What follows is a table of minimum direct gap and effective electron mass for 13 crystals that contain chlorine, computed with VASP 6.6.1 at the r2SCAN level. The calculations start from crystal structures that had previously been relaxed with PBE. Unlike the other columns, the mean atomic mass is not calculated in these runs. It is derived from the formula alone.

\begin{tabular}{lrrrr}
\hline
crystal & structure & mean atomic mass (u) & minimum direct gap (eV) & electron mass (mₑ) \\
\hline
Cs2Sn2Br3Cl3 & P4mm & 85 & 0.86 & 0.17 \\
Ag2ICl & R-3m & 95 & 1.15 & 0.23 \\
CsRbTiCl6 & F-43m & 53 & 2.54 & 3.37 \\
Li2HCl & P4/mbm & 13 & 3.63 & 0.48 \\
Na2HCl & P4/mbm & 21 & 3.89 & 0.47 \\
LaYBr3Cl3 & P-6 & 72 & 3.90 & 2.54 \\
Li4AgCl5 & R-3m & 31 & 3.92 & 0.78 \\
K5ICl4 & P4/mmm & 46 & 4.41 & 0.46 \\
Rb5ICl4 & P4/mmm & 70 & 4.43 & 0.44 \\
SrPbCl4 & R-3m & 73 & 4.60 & 0.78 \\
Cs5ICl4 & P4/mmm & 93 & 4.60 & 0.46 \\
K5Br4Cl & I4/mmm & 55 & 5.00 & 0.41 \\
Na3Li2Cl5 & C2/m & 26 & 6.12 & 0.43 \\
\hline
\end{tabular}

The minimum direct gap ranges from 0.86 eV for Cs2Sn2Br3Cl3 up to 6.12 eV for Na3Li2Cl5. No clear trend connects the minimum direct gap with the mean atomic mass here.